The minimum direct gap and electron affinity of films that contain silicon

Here we have 16 films that contain silicon. For each one the table gives the minimum direct gap and electron affinity. These are calculated values, from LDA runs in CP2K 2026.2. The structures used here were not relaxed with the same method. They had been relaxed with PBEsol first.

| crystal | crystal structure | film | minimum direct gap (eV) | electron affinity (eV) |
|---|---|---|---|---|
| Si3SnF(100) | – | 13 Å, H-capped, F at the surface | 0.8 | 6.354 |
| Hg5Si2Ge3S5(11-20) | – | 9 Å, Si at the surface | 0.9 | 4.825 |
| Si4AsN3O2(110) | – | 9 Å, As at the surface | 1.5 | 4.698 |
| Si3Ge4C(010) | Cm | 3.8 Å | 0.6 | 4.481 |
| Si2Ge5C(11-20) | P3m1 | 7.5 Å | 0.6 | 4.463 |
| Si3GeSnC3(11-20) | R3m | 6.7 Å | 0.4 | 4.457 |
| Si4GeC(010) | Cm | 3.6 Å | 1.3 | 4.376 |
| SiGe2C(11-20) | P3m1 | 7.0 Å | 0.4 | 4.298 |
| Si3N4(0001) | P6_3/m | 5.8 Å | 2.5 | 4.146 |
| Mg2SiSnN4(100) | I-4 | 4.7 Å | 0.9 | 3.994 |
| TiSiN2O(010) | Cc | 11.6 Å | 1.8 | 3.697 |
| SiGe3Sn2(11-20) | P3m1 | 8.4 Å, H-capped | 1.2 | 3.436 |
| Si2GeSn(11-20) | P3m1 | 8.1 Å, H-capped | 1.9 | 3.327 |
| SiGe2Sn(11-20) | P3m1 | 4.1 Å, H-capped | 2.9 | 2.788 |
| SiGe(110) | zinc blende | 3.9 Å, H-capped | 2.2 | 2.671 |
| SiC(10-10) | P6_3mc | 10.7 Å, H-capped | 2.6 | 2.331 |

The minimum direct gap and the electron affinity tend to move in opposite directions in this table. A crystal with a larger minimum direct gap will most often have a smaller electron affinity. A few may break the pattern. Here is a case that breaks the rule. Hg5Si2Ge3S5(11-20) has a minimum direct gap of 0.9 eV, SiGe2C(11-20) one of 0.4 eV. So the minimum direct gap is larger for Hg5Si2Ge3S5(11-20). Its electron affinity is 4.825 eV, though, and that is larger than 4.298 eV for SiGe2C(11-20).